Scope: 7 crystals of space group P3m1 that contain selenium. Quantities: density of states near the Fermi level and lattice parameter a. Method: PBEsol, run in VASP 6.6.1.

```json
[
  {"crystal": "ZrHfSnSe6", "DOS within 0.2 eV of the Fermi level (states/eV per atom)": 0.39, "a (Å)": 4.684},
  {"crystal": "InAgSe2", "DOS within 0.2 eV of the Fermi level (states/eV per atom)": 0.18, "a (Å)": 4.288},
  {"crystal": "AlAuSe2", "DOS within 0.2 eV of the Fermi level (states/eV per atom)": 0.26, "a (Å)": 4.128},
  {"crystal": "Mn2FeSe2S", "DOS within 0.2 eV of the Fermi level (states/eV per atom)": 0.63, "a (Å)": 3.570},
  {"crystal": "MnBiSeS", "DOS within 0.2 eV of the Fermi level (states/eV per atom)": 0.73, "a (Å)": 3.409},
  {"crystal": "TiSnSe", "DOS within 0.2 eV of the Fermi level (states/eV per atom)": 0.59, "a (Å)": 3.343},
  {"crystal": "TiMoSeS", "DOS within 0.2 eV of the Fermi level (states/eV per atom)": 0.70, "a (Å)": 3.259}
]
```

Crystals with a higher density of states near the Fermi level mostly have a smaller lattice parameter a. One exception is ZrHfSnSe6 against InAgSe2: ZrHfSnSe6 has the higher density of states near the Fermi level (0.39 states/eV per atom against 0.18 states/eV per atom), yet its lattice parameter a is larger (4.684 Å against 4.288 Å). The extremes of lattice parameter a are 4.684 Å for ZrHfSnSe6 and 3.259 Å for TiMoSeS.